# Films with (010) faces that contain silicon: calculated work function and density of states near the Fermi level

The table lists work function and density of states near the Fermi level for 12 films with (010) faces that contain silicon. All values were calculated with LDA in SIESTA. The crystal structures were relaxed beforehand with PBE.

```
crystal         crystal structure                    film  work function (eV)  DOS within 0.2 eV of the Fermi level (states/eV per atom)
TiVSi4(010)                P2_1/m                   3.6 Å               4.422                                                        0.6
NiIrSi2(010)               Pmc2_1                   6.0 Å               4.794                                                        0.6
TiPtSi2(010)               Pmc2_1                  18.7 Å               4.798                                                        0.6
CoCuSi2(010)               Pmc2_1                  11.5 Å               4.103                                                        0.5
ZrTiSi4(010)                 Amm2                   3.6 Å               4.539                                                        1.0
PtW2Si2Ge(010)                  –  8 Å, Pt at the surface               4.863                                                        0.7
SiGeC(010)                   C2/m                   6.9 Å               4.609                                                        0.3
ZrSi(010)                    Pnma                   5.7 Å               3.731                                                        0.4
TiTaSi4(010)               P2_1/m                   7.2 Å               4.399                                                        0.4
PtIrSi2(010)               Pmc2_1                   6.1 Å               3.760                                                        0.4
HfTiSi2(010)               Pmc2_1                   5.1 Å               4.083                                                        1.1
PtSi(010)                       –  7 Å, Pt at the surface               5.042                                                        0.4
```

PtSi(010) has the largest work function in the table, at 5.042 eV. ZrSi(010) has the smallest, at 3.731 eV. No clear pattern links the density of states near the Fermi level to the work function in this set.